**Computed ionisation energy, surface energy and band gap of selected films that contain gallium**

Calculations with PBEsol in VASP provide the ionisation energy, surface energy and band gap of the 9 films that contain gallium compiled below.

```
crystal           crystal structure    film  ionisation energy (eV)  surface energy (J/m²)  band gap (eV)
GaInCu2O4(11-20)              P-3m1   4.7 Å                   4.684                   0.95            0.3
Al2Ga3Sb5(11-20)                R3m   8.7 Å                   4.673                   0.57            0.6
Sc2GaN3(010)                   Immm   8.9 Å                   4.081                   1.08            0.9
AlGa4P2N3(11-20)                R3m   3.4 Å                   5.764                   0.54            2.3
AlGaInSb2P(110)              C222_1   5.7 Å                   4.425                   0.57            0.7
AlGaIn2P4(010)                   Cm   8.0 Å                   5.521                   0.65            1.7
GaAgTe2(110)                  I-42d  11.1 Å                   5.205                   0.31            1.2
YGaO3(001)                     C2/m  12.0 Å                   6.576                   1.57            1.8
Ga3As2N(11-20)                 P3m1   3.7 Å                   5.548                   0.26            2.1
```

AlGa4P2N3(11-20) has the largest band gap in the table (2.3 eV), and GaInCu2O4(11-20) the smallest band gap (0.3 eV). For the majority of entries, a larger band gap is accompanied by a higher ionisation energy.

Sc2GaN3(010) and GaInCu2O4(11-20) depart from this tendency. Sc2GaN3(010) has the larger band gap (0.9 eV against 0.3 eV), yet its ionisation energy (4.081 eV) is lower than that of GaInCu2O4(11-20) (4.684 eV). For the 3 crystals that contain nitrogen, the band gap averages 1.8 eV. The other crystals average 1.1 eV.